Ionisation energy, electron affinity, surface energy and band gap of films with (001) faces that contain oxygen

This table gives calculated ionisation energy, electron affinity, surface energy and band gap for 14 films with (001) faces that contain oxygen. The method is PBEsol, and the calculations were done in SIESTA.

| crystal | crystal structure | film | ionisation energy (eV) | electron affinity (eV) | surface energy (J/m²) | band gap (eV) |
|---|---|---|---|---|---|---|
| SiO2(001) | P4_32_12 | 9.1 Å | 7.81 | 4.7 | 2.0 | 3.12 |
| LiAlO2(001) | P4_12_12 | 7.8 Å | 6.38 | 2.6 | 1.9 | 3.78 |
| Ta2O5(001) | C2/c | 13.4 Å | 8.29 | 5.6 | 1.8 | 2.66 |
| SiGeO4(001) | P2_1 | 7.0 Å | 7.99 | 5.0 | 1.6 | 3.01 |
| CrO2(001) | P4_2/mnm | 5.8 Å | 6.04 | 5.5 | 1.6 | 0.53 |
| LaScO3(001) | Pnma | 5.6 Å | 5.49 | 2.0 | 1.3 | 3.45 |
| LiGaO2(001) | I4_1/amd | 8.5 Å | 5.64 | 4.4 | 1.3 | 1.28 |
| LuNbO4(001) | P2/c | 7.8 Å | 7.16 | 3.7 | 1.1 | 3.41 |
| YNbO4(001) | P2/c | 10.5 Å | 7.07 | 3.7 | 1.1 | 3.42 |
| ZrO2(001) | Pnma | 19.4 Å | 5.95 | 2.3 | 0.9 | 3.65 |
| TiO2(001) | C2/m | 12.5 Å | 6.78 | 4.3 | 0.7 | 2.51 |
| Ba2TiO4(001) | I4/mmm | 13.5 Å | 2.83 | 1.0 | 0.5 | 1.78 |
| NaClO4(001) | Cmcm | 10.7 Å | 7.40 | 1.8 | 0.2 | 5.65 |
| CsClO4(001) | F-43m | 12.1 Å | 6.93 | 1.5 | 0.1 | 5.39 |

The electron affinity ranges from 1.0 eV for Ba2TiO4(001) to 5.6 eV for Ta2O5(001). The electron affinity mostly follows the surface energy. A higher surface energy usually comes with a larger electron affinity. Not every crystal fits. LaScO3(001) has the higher surface energy (1.3 J/m², against 0.7 J/m² for TiO2(001)) but the smaller electron affinity (2.0 eV, against 4.3 eV).